# Volume per atom, maximum zone-centre phonon frequency without LO shift and band gap of crystals that contain zinc

Below are calculated values of the volume per atom, maximum zone-centre phonon frequency without LO shift and band gap for 9 crystals that contain zinc. The method throughout was r2SCAN, run in GPAW. Unlike the other columns, the mean atomic mass is not a computed quantity but follows from the formula.

```
crystal               volume per atom (Å³)  max. phonon at Γ, no LO shift (cm⁻¹)  mean atomic mass (u)  band gap (eV)
Zn5TeC2 (P-62m)                     16.478                                811.18                 59.82            0.2
MgZnSe2 (P-6m2)                     23.539                                329.04                 61.91            0.5
Zn3Se2S (I-4m2)                     21.462                                299.41                 64.36            2.1
Zn2Si (antifluorite)                16.566                                238.99                 52.95            0.0
ZnCdSe2 (P6_3mc)                    25.587                                233.02                 83.93            1.2
Mg3ZnSe4 (Pm-3m)                    20.090                                229.65                 56.77            0.0
Zn3Te2Se (I-4m2)                    26.352                                206.14                 88.39            1.6
ZrZn (CsCl type)                    18.333                                176.88                 78.30            0.0
Zn2Sn (antifluorite)                21.318                                141.99                 83.16            0.0
```

The volume per atom is largest for Zn3Te2Se (26.352 Å³) and smallest for Zn5TeC2 (16.478 Å³). There is a general tendency in the table for a higher mean atomic mass to go with a larger volume per atom, although it does not hold for every pair. It does not hold for ZrZn against MgZnSe2: mean atomic mass 78.30 u against 61.91 u, but volume per atom 18.333 Å³ against 23.539 Å³, so the volume per atom of ZrZn is smaller.